Consider the following 18 crystals of space group Imm2. Their band gaps were calculated using GPAW at the PBEsol+D3(BJ) level, and the results are given in the table. All geometries were taken from earlier relaxations with r2SCAN. We should add that the mean atomic mass comes from the formula of each crystal rather than from the calculations.

| crystal | mean atomic mass (u) | band gap (eV) |
|---|---|---|
| GePb5C4 | 115.67 | 0.0 |
| GaIn2Sb2As | 102.97 | 0.0 |
| BaSrSn2Se6 | 93.62 | 0.0 |
| BaSrPb2O6 | 73.53 | 0.4 |
| Ga2InAs2P | 72.51 | 0.5 |
| GeSn5C4 | 71.42 | 0.0 |
| Ga3As2N | 62.17 | 0.0 |
| B3Sb2As | 58.48 | 0.6 |
| AlGa2In2P5 | 55.09 | 1.2 |
| Al2InAsP2 | 50.94 | 1.1 |
| Ga5P4N | 48.65 | 0.3 |
| Cs2Al2As2O7 | 44.74 | 3.6 |
| Al2InP2N | 40.79 | 0.8 |
| Al2SeS2 | 39.41 | 1.1 |
| Mg2Zn2CdO5 | 37.18 | 1.1 |
| SiGe2SnO8 | 35.00 | 1.6 |
| B3AsP2 | 28.22 | 1.0 |
| NaNO2 | 17.25 | 2.4 |

Of the crystals listed, 5 contain oxygen. Their mean band gap is 1.8 eV, against 0.5 eV for the others. The band gap and the mean atomic mass broadly move in opposite directions: the crystals with a larger band gap are, for the most part, those with a lower mean atomic mass. Compare Cs2Al2As2O7 with B3AsP2. The band gap of Cs2Al2As2O7 is larger (3.6 eV against 1.0 eV), while its mean atomic mass is higher (44.74 u against 28.22 u).